Below are density of states near the Fermi level, maximum atomic spin moment and work function of 15 films that contain boron. They come from PBEsol calculations run in VASP.

```
crystal,crystal structure,film,DOS within 0.2 eV of the Fermi level (states/eV per atom),max. spin moment of an atom (μB),work function (eV)
Ga2Fe3B10(010),–,"8 Å, Ga at the surface",0.26,0.7,4.63
VFeMoB4(001),–,"12 Å, V at the surface",0.67,0.9,3.77
Co10B3C2(101),–,"8 Å, C at the surface",1.18,1.2,4.63
Co2B(101),I4/mcm,7.9 Å,1.22,1.2,4.82
Co3B(100),Pnma,7.6 Å,1.01,1.6,4.80
Fe2MoB4(001),Immm,12.5 Å,0.51,1.6,4.69
Fe3NiB4(001),–,"8 Å, Ni at the surface",0.69,1.7,5.08
FeB(110),I4_1/amd,5.1 Å,0.70,1.9,5.32
PrNi2B2C(100),I4/mmm,7.2 Å,1.51,2.1,3.93
Fe4B3(001),C2/c,3.7 Å,0.84,2.2,4.57
Fe2B(100),I4/mcm,5.0 Å,0.98,2.5,3.68
Mg2MnB6(001),C2/m,18.4 Å,0.33,2.5,3.70
Fe3NiB2(110),Fmm2,3.6 Å,0.73,2.5,4.52
FeCoB(010),Ima2,7.5 Å,0.85,2.6,3.97
Mn2Al3B10(10-11),–,"10 Å, Mn at the surface",0.30,3.0,4.71
```

The density of states near the Fermi level and the work function show no clear relation in this table.